Below are 12 films with (010) faces with their surface energy and mean nearest-neighbour distance, all calculated with MACE-MPA-0 using MACE.

| crystal | crystal structure | film | surface energy (J/m²) | mean nearest-neighbour distance (Å) |
|---|---|---|---|---|
| PdPtSi2(010) | Pmc2_1 | 5.9 Å | 1.70 | 2.371 |
| NiPtSiGe(010) | Pmc2_1 | 17.9 Å | 1.52 | 2.377 |
| AlGa2As3(010) | Cm | 18.1 Å | 0.62 | 2.466 |
| PtOsO4(010) | Cmmm | 6.4 Å | 0.69 | 1.981 |
| PdRuGe2(010) | Pmn2_1 | 11.6 Å | 1.56 | 2.508 |
| Fe2SbAsS2(010) | P-1 | 16.1 Å | 0.91 | 2.265 |
| CaO2(010) | C2/c | 3.5 Å | 1.01 | 1.769 |
| Cu5Pt(010) | Cmmm | 5.4 Å | 1.45 | 2.602 |
| NiPt5SiGe3(010) | Amm2 | 6.9 Å | 1.07 | 2.410 |
| TiMo3N2(010) | Imm2 | 8.4 Å | 2.00 | 2.075 |
| NiPtSi2(010) | Pmc2_1 | 5.9 Å | 1.77 | 2.302 |
| VWSi4(010) | Cmmm | 15.6 Å | 1.88 | 2.541 |

In this table, surface energy and mean nearest-neighbour distance show no clear relation. Of these, Cu5Pt(010) has the largest mean nearest-neighbour distance (2.602 Å) and CaO2(010) the smallest mean nearest-neighbour distance (1.769 Å).